### Band gaps for a set of crystals that contain phosphorus

Calculations with r2SCAN+rVV10 in the unnamed plane-wave code were carried out for 10 crystals that contain phosphorus. The table gives the resulting band gaps. The structures used here are those obtained from a relaxation with r2SCAN. The column for mean atomic mass requires no calculation of the kind described above. It is determined by the formula.

| crystal | band gap (eV) | mean atomic mass (u) |
|---|---|---|
| CdPbAsP (Cc) | 0.0 | 106.4 |
| Bi4PIO4 (C2/m) | 0.7 | 105.8 |
| In5As2P2N (R3m) | 0.0 | 80.0 |
| In4PIO4 (C2/m) | 0.0 | 68.1 |
| Al2In2As3P (Amm2) | 1.3 | 67.4 |
| Al2In2As3P (P1) | 1.4 | 67.4 |
| Al2In2As3P (Pmm2) | 1.4 | 67.4 |
| Al3Ga2In3As2P6 (P1) | 1.5 | 56.3 |
| AlInP2 (R3m) | 1.5 | 50.9 |
| Al2Ga2AsP3 (Cm) | 1.7 | 45.2 |

There is a general tendency for the mean atomic mass to be lower in crystals whose band gap is larger. Comparing Bi4PIO4 with In4PIO4 gives a counterexample. The band gap is larger for Bi4PIO4 (0.7 eV against 0.0 eV), while the mean atomic mass is higher (105.8 u against 68.1 u). Averaged over the 6 crystals that contain aluminium, the band gap is 1.5 eV. For the others the average is 0.2 eV.